**Gap between filled and empty levels and substitution energy for a set of selenium-doped crystals that contain oxygen**

For 10 selenium-doped crystals that contain oxygen, the gap between filled and empty levels and substitution energy were calculated with PBEsol using VASP 6.6.1. The values are given below.

| crystal | crystal structure | defect | gap between filled and empty levels (eV) | substitution energy (eV) |
|---|---|---|---|---|
| Na6BrClO2 | Fm-3m | Se-doped, cell of 40 atoms | 0.00 | 2.2 |
| YBi2BrO4 | P4/mmm | Se-doped, cell of 32 atoms | 0.00 | 2.3 |
| SbO2 | C2/c | Se-doped, cell of 36 atoms | 0.00 | 3.8 |
| BaScIO2 | Cmcm | Se-doped, cell of 30 atoms | 0.06 | 2.4 |
| ZnGa2O4 | spinel | Se-doped, cell of 28 atoms | 0.28 | 5.9 |
| MgV2O6 | C2/m | Se-doped, cell of 54 atoms | 1.52 | 4.0 |
| Ca2Ga2O5 | Ima2 | Se-doped, cell of 36 atoms | 1.86 | 4.9 |
| Ti4Bi2O11 | C2/m | Se-doped, cell of 34 atoms | 1.98 | 5.1 |
| Ca2SiO4 | I4/mmm | Se-doped, cell of 35 atoms | 3.84 | 7.6 |
| Y2Si2O7 | P2_1/m | Se-doped, cell of 44 atoms | 4.35 | 4.8 |

A larger gap between filled and empty levels mostly goes together with a higher substitution energy in this table. An exception is found for Se-doped Y2Si2O7 and Se-doped ZnGa2O4: Se-doped Y2Si2O7 has the larger gap between filled and empty levels of the two (4.35 eV against 0.28 eV), yet its substitution energy is lower (4.8 eV against 5.9 eV). The defects are neutral, and their energies refer to atoms exchanged with the pure elements.